# Elastic constant C13, maximum zone-centre phonon frequency without LO shift and elastic constant C33 across crystals that contain copper, calculated values

The table below lists the elastic constant C13, maximum zone-centre phonon frequency without LO shift and elastic constant C33 of 10 crystals that contain copper, which I calculated with EAM in LAMMPS 22 Jul 2025.

\begin{tabular}{lrrr}
\hline
crystal & C13 (GPa) & max. phonon at Γ, no LO shift (cm⁻¹) & C33 (GPa) \\
\hline
Cu3AgPt2 (P3m1) & 89.70 & 255 & 214 \\
Co3NiCu4 (P4/mmm) & 121.10 & 302 & 186 \\
Al4NiCu2 (R3m) & 54.95 & 290 & 101 \\
Fe2Co5Cu3 (P3m1) & 86.85 & 304 & 293 \\
FeNi2Cu (R3m) & 74.53 & 299 & 281 \\
Al2Cu2Au3Pd2 (P3m1) & 76.16 & 237 & 176 \\
Al2Cu3Ag3 (R-3m) & 61.70 & 242 & 136 \\
TiCuAg2 (P3m1) & 71.17 & 249 & 183 \\
Ta2Cu3Ag (P3m1) & 57.97 & 232 & 196 \\
CuPt2W (P4/mmm) & 170.65 & 200 & 216 \\
\hline
\end{tabular}

Of all entries, Fe2Co5Cu3 shows the highest maximum zone-centre phonon frequency without LO shift (304 cm⁻¹), while CuPt2W shows the lowest maximum zone-centre phonon frequency without LO shift (200 cm⁻¹). Knowing the elastic constant C33 of a crystal in this set tells me little about its maximum zone-centre phonon frequency without LO shift.